**Values of band gaps for crystals that contain magnesium**

This table lists the band gaps of 6 crystals that contain magnesium, calculated with r2SCAN in VASP 6.6.1. Before these calculations, all structures had been relaxed with PBE. The mean atomic mass column comes straight from the chemical formula, not from the calculations.

| crystal | band gap (eV) | mean atomic mass (u) |
|---|---|---|
| MgSiAs2 (R-3m) | 0.000 | 50.6 |
| Li2MgGe2Pb (R3m) | 0.000 | 65.1 |
| Mg2NiAu (P4/mmm) | 0.000 | 76.1 |
| Mg3Zn2Cd3O8 (Pmm2) | 1.375 | 41.8 |
| MgZnGe2O6 (R3) | 3.362 | 33.1 |
| MgSiO3 (R-3) | 6.628 | 20.1 |

In most cases, the crystals with a larger band gap show a lower mean atomic mass. The mean band gap is 3.788 eV across the 3 crystals that contain oxygen, compared with 0.000 eV across the others.